The table lists the maximum atomic spin moment, maximum gap near the Fermi level, change in volume per atom and distance to the site's neighbours of 7 aluminium-doped crystals. All values were calculated with PBE in Quantum ESPRESSO.

| crystal | crystal structure | defect | max. spin moment of an atom (μB) | max. gap near the Fermi level (eV) | change in volume (%) | mean distance to neighbours (Å) |
|---|---|---|---|---|---|---|
| ZrHfO4 | I-4m2 | Al-doped, cell of 30 atoms | 0.18 | 3.797 | -2.587 | 1.9544 |
| Ge3Sn3N8 | C2 | Al-doped, cell of 28 atoms | 0.15 | 0.376 | 0.463 | 1.8864 |
| SiO2 | I-42d | Al-doped, +1% biaxial strain in the (001) plane, cell of 24 atoms | 0.12 | 5.481 | 3.179 | 1.7401 |
| GeSnTeS | R3m | Al-doped, cell of 28 atoms | 0.12 | 0.317 | -1.702 | 2.3749 |
| ZrHfGe2O8 | I-4 | Al-doped, cell of 24 atoms | 0.11 | 3.904 | -0.170 | 1.8152 |
| Si3N4 | I-43d | Al-doped, cell of 28 atoms | 0.06 | 3.929 | 1.564 | 1.8708 |
| Si5GeN8 | I-4 | Al-doped, cell of 28 atoms | 0.06 | 3.123 | 1.513 | 1.8938 |

The maximum gap near the Fermi level ranges from 0.317 eV for Al-doped GeSnTeS to 5.481 eV for Al-doped SiO2. In general, a larger distance to the site's neighbours goes with a smaller maximum gap near the Fermi level, with some exceptions. The tendency does not hold for Al-doped ZrHfO4 and Al-doped Ge3Sn3N8. Although the distance to the site's neighbours of Al-doped ZrHfO4 is larger (1.9544 Å against 1.8864 Å), its maximum gap near the Fermi level is larger (3.797 eV against 0.376 eV). The 4 crystals that contain germanium have a mean maximum gap near the Fermi level of 1.930 eV. The others have a mean of 4.402 eV. Although Al-doped Ge3Sn3N8 and Al-doped Si3N4 have similar distances to the site's neighbours, 1.8864 Å and 1.8708 Å, their maximum gaps near the Fermi level of 0.376 eV and 3.929 eV are clearly different.